The table lists distance to the site's neighbours and change in volume per atom for 8 strontium-doped crystals that contain silicon, calculated with r2SCAN in the unnamed plane-wave code.

```
crystal    crystal structure                                                               defect  mean distance to neighbours (Å)  change in volume (%)
Y2Si2O7                 C2/m                                           Sr-doped, cell of 33 atoms                           2.5284                   2.4
CaSi2                   R-3m                                           Sr-doped, cell of 24 atoms                           3.1327                   1.4
BaCuSi2P3             P2_1/m                                           Sr-doped, cell of 42 atoms                           3.3580                  -1.1
BaPtSi3                 I4mm                                           Sr-doped, cell of 25 atoms                           3.3414                  -1.2
Ba2SiTe4              P2_1/m                                           Sr-doped, cell of 28 atoms                           3.5028                  -0.9
LaSi2               I4_1/amd                                           Sr-doped, cell of 30 atoms                           3.2712                   0.4
ThTc2Si2              I4/mmm  Sr-doped, +1.6% biaxial strain in the (001) plane, cell of 25 atoms                           3.3232                   0.9
ThCu2Si2              I4/mmm                                           Sr-doped, cell of 25 atoms                           3.1830                   0.6
```

The distance to the site's neighbours ranges from 2.5284 Å for Sr-doped Y2Si2O7 to 3.5028 Å for Sr-doped Ba2SiTe4. In most cases a larger change in volume per atom comes with a smaller distance to the site's neighbours. The comparison between Sr-doped Ba2SiTe4 and Sr-doped BaPtSi3 breaks the pattern. The change in volume per atom is -0.9 % for Sr-doped Ba2SiTe4 and -1.2 % for Sr-doped BaPtSi3, but the distance to the site's neighbours of Sr-doped Ba2SiTe4, 3.5028 Å, is larger than the 3.3414 Å found for Sr-doped BaPtSi3. The mean distance to the site's neighbours is 3.4007 Å among the 3 crystals that contain barium and 3.0877 Å among the rest.